Computed distance to the site's neighbours and maximum gap near the Fermi level of point defects in crystals that contain lead

For 7 point defects in crystals that contain lead we computed the distance to the site's neighbours and maximum gap near the Fermi level at the PBEsol level in VASP 6.6.1. The results are given in the following table.

| crystal | crystal structure | defect | mean distance to neighbours (Å) | max. gap near the Fermi level (eV) |
|---|---|---|---|---|
| ZnPbO2 | P4/nmm | 12.5% Al, +2% biaxial strain in the (001) plane | 1.860 | 0.2 |
| PbTe | rock salt | Br-doped, cell of 32 atoms | 3.289 | 0.3 |
| PbPTe3 | – | S-doped, sheet, cell of 30 atoms | 2.640 | 0.6 |
| Nb4Co4Sn3Pb | P-43m | Al-doped, cell of 24 atoms | 2.496 | 0.9 |
| NbCoPb | half-Heusler | W-doped, cell of 24 atoms | 2.537 | 0.9 |
| ZrTi2Pb3O9 | Pm | 5.56% N | 2.092 | 1.7 |
| ZrTiPb2O6 | Amm2 | 16.7% N | 2.133 | 1.8 |

We see no clear link between the distance to the site's neighbours and the maximum gap near the Fermi level for these crystals. Among the 3 crystals that contain oxygen, the mean maximum gap near the Fermi level comes to 1.2 eV. The other crystals reach a mean of 0.7 eV. Of all the crystals listed, ZrTiPb2O6 with 16.7% N has the largest maximum gap near the Fermi level at 1.8 eV, while ZnPbO2 with 12.5% Al has the smallest at 0.2 eV.